For 9 crystals that contain lithium, the Poisson's ratio, Young's modulus, density and bulk modulus given below were obtained from PET-OMat-S calculations performed with UPET.

| crystal | Poisson's ratio | Young's modulus (GPa) | density (g/cm³) | bulk modulus (GPa) |
|---|---|---|---|---|
| NaLiCo2O4 (C2/m) | 0.251 | 203.9 | 4.9 | 136.69 |
| LiIn2Ru (Heusler) | 0.320 | 97.3 | 8.1 | 90.16 |
| Li4MoO4 (I4/m) | 0.302 | 88.1 | 3.3 | 74.12 |
| LiMgPdSn (P-42m) | 0.306 | 78.2 | 6.1 | 67.16 |
| Li2AgAu (Heusler) | 0.395 | 30.5 | 8.5 | 48.49 |
| LiAlS2 (P3m1) | 0.282 | 53.7 | 2.0 | 41.09 |
| Li18Si5Ge3 (P3m1) | 0.200 | 67.4 | 2.0 | 37.37 |
| Li6ScPb (R-3m) | 0.338 | 22.3 | 3.1 | 23.01 |
| Li5MgP (P4/mmm) | 0.278 | 30.5 | 1.2 | 22.86 |

- Crystals with a higher bulk modulus tend to have a higher density as well.
- One departure from the trend involves NaLiCo2O4 and Li2AgAu: NaLiCo2O4 has the higher bulk modulus of the two (136.69 GPa versus 48.49 GPa) but the lower density (4.9 g/cm³ versus 8.5 g/cm³).
- The density ranges from 1.2 g/cm³ for Li5MgP to 8.5 g/cm³ for Li2AgAu.